### Calculated values of distance to the site's neighbours and maximum atomic spin moment for nickel-doped crystals

In the following table you will find 11 nickel-doped crystals together with their distance to the site's neighbours and maximum atomic spin moment. All of these numbers were calculated with r2SCAN+rVV10 in the unnamed code.

| crystal | crystal structure | defect | mean distance to neighbours (Å) | max. spin moment of an atom (μB) |
|---|---|---|---|---|
| ZnTe | wurtzite | Ni-doped, cell of 36 atoms | 2.55 | 1.2 |
| CuRh2Si | Heusler | Ni-doped, cell of 32 atoms | 2.50 | 0.9 |
| Fe3Ge | Fm-3m | Ni-doped, cell of 32 atoms | 2.48 | 2.7 |
| ZnS | zinc blende | Ni-doped, cell of 32 atoms | 2.26 | 1.3 |
| CuInS2 | I-42d | Ni-doped, cell of 40 atoms | 2.25 | 1.3 |
| Cu2ZnSnS4 | I-4 | Ni-doped, cell of 40 atoms | 2.22 | 1.3 |
| CoPtO2 | R-3m | Ni-doped, cell of 28 atoms | 1.95 | 1.5 |
| GaN | wurtzite | Ni-doped, cell of 36 atoms | 1.94 | 1.8 |
| AlN | zinc blende | Ni-doped, cell of 54 atoms | 1.94 | 1.7 |
| Ga4CdO7 | C2/c | Ni-doped, cell of 24 atoms | 1.85 | 2.0 |
| Ba2CuO2F | R-3m | Ni-doped, cell of 42 atoms | 1.75 | 0.8 |

The maximum atomic spin moment and the distance to the site's neighbours do not appear to be related in any clear way here. The largest maximum atomic spin moment in the table belongs to Ni-doped Fe3Ge, at 2.7 μB, and the smallest to Ni-doped Ba2CuO2F, at 0.8 μB.